### Crystals of three elements and their calculated minimum direct gaps

The table lists the minimum direct gaps of 9 crystals of three elements, calculated with HSE06+D3(BJ) in VASP. Geometries were taken from a prior relaxation with r2SCAN+D3(BJ). Mean atomic masses were determined from the formulas and are not computed results.

```
crystal            mean atomic mass (u)  minimum direct gap (eV)
H2C3S2 (P2_1/c)                    14.6                    2.217
Ge3Bi2O9 (P6_3/m)                  55.7                    4.461
P8TeSe11 (P1)                      62.2                    2.410
Sb2AsO2 (C2/m)                     70.1                    0.784
Ga2TeSe (R3m)                      86.5                    1.200
HfSn3Se8 (P-3m1)                   97.2                    0.962
WTeS (R3m)                        114.5                    1.986
HfTeSe (C2/m)                     128.4                    0.636
HfTeSe (P2_1/m)                   128.4                    0.628
```

Across the table, minimum direct gap and mean atomic mass tend to run in opposite directions: crystals with a larger minimum direct gap mostly have a lower mean atomic mass. The tendency does not hold for WTeS relative to Sb2AsO2: with 1.986 eV against 0.784 eV, WTeS has the larger minimum direct gap, but its mean atomic mass of 114.5 u is higher than that of Sb2AsO2, 70.1 u. For the 3 crystals that contain hafnium, the minimum direct gap averages 0.742 eV. The other crystals average 2.176 eV. The minimum direct gap ranges from 0.628 eV for HfTeSe (P2_1/m) to 4.461 eV for Ge3Bi2O9.